Worked example with crystals that contain nickel: densities of states near the Fermi level

In this example, FLEUR and PBE were used to calculate the densities of states near the Fermi level for 11 crystals that contain nickel, and the results are collected in the table below. For the geometry, the structures were taken as relaxed earlier with PBEsol. Only the mean atomic mass is not calculated here. It is simply derived from the formula of each crystal.

| crystal | DOS within 0.2 eV of the Fermi level (states/eV per atom) | mean atomic mass (u) |
|---|---|---|
| NiPtS2 (Pmmm) | 0.16 | 79.5 |
| Ni2SiGe (Pmc2_1) | 0.28 | 54.5 |
| NiPdSi2 (P2_1/m) | 0.31 | 55.3 |
| CoNi2Sn6 (Immm) | 0.40 | 98.7 |
| Ni3Pt2RuSi3 (Amm2) | 0.46 | 83.5 |
| LuNi2B2C (I4/mmm) | 0.48 | 54.3 |
| In2Ni3Sn (P-6m2) | 0.51 | 87.4 |
| AlNiCuIr (P4mm) | 0.66 | 85.4 |
| Fe2Co3Ni3 (P4mm) | 0.78 | 58.1 |
| Fe2Ni2Pt (R-3m) | 0.83 | 84.8 |
| Fe2NiRu (P2/m) | 1.32 | 67.9 |

Comparing mean atomic mass and density of states near the Fermi level in this table, no clear relation between the two appears. The 3 crystals that contain iron have a mean density of states near the Fermi level of 0.98 states/eV per atom. For the others, the mean is 0.41 states/eV per atom. Among these crystals, Fe2NiRu has the highest density of states near the Fermi level (1.32 states/eV per atom). The lowest value, 0.16 states/eV per atom, is found for NiPtS2.

Calculations of this kind do not tell us whether all of these crystals can be made, and some of them exist only on paper.